Listed below are the band gap, electron affinity and effective electron mass of 15 single layers that contain sulfur. All values were calculated with r2SCAN+D3(BJ) in VASP 6.6.1.

| crystal | band gap (eV) | electron affinity (eV) | electron mass (mₑ) |
|---|---|---|---|
| Zr2PtSnS8 | 1.219 | 5.5 | 0.413 |
| MoS2 | 1.779 | 4.3 | 0.433 |
| HfPt2S6 | 1.794 | 4.7 | 1.076 |
| WMoS4 | 1.845 | 4.2 | 0.384 |
| Hf3SeS5 | 1.522 | 5.0 | 0.434 |
| SiS2 | 2.096 | 3.7 | 0.278 |
| ZrS2 | 1.538 | 5.2 | 0.521 |
| Bi2Te2S | 1.224 | 4.4 | 0.112 |
| ZrHf2TiS8 | 0.988 | 5.6 | 0.591 |
| Bi2Sb2Te5S | 0.882 | 4.3 | 0.124 |
| Hf2TiS6 | 0.904 | 5.6 | 0.562 |
| W2SeS3 | 1.895 | 3.8 | 0.306 |
| InS | 2.319 | 4.3 | 0.256 |
| Sb2S2O | 2.228 | 3.3 | 0.562 |
| WS2 | 1.968 | 3.9 | 0.296 |

Among these crystals, InS has the largest band gap, at 2.319 eV, and Bi2Sb2Te5S the smallest band gap, at 0.882 eV. As a tendency, a smaller band gap is found together with a larger electron affinity. One exception is ZrS2, whose electron affinity (5.2 eV) is larger than that of Bi2Sb2Te5S (4.3 eV) while its band gap (1.538 eV) is larger than that of Bi2Sb2Te5S (0.882 eV). InS is a further exception: its electron affinity is larger than that of W2SeS3 (4.3 eV vs. 3.8 eV), yet its band gap is larger than that of W2SeS3 (2.319 eV vs. 1.895 eV).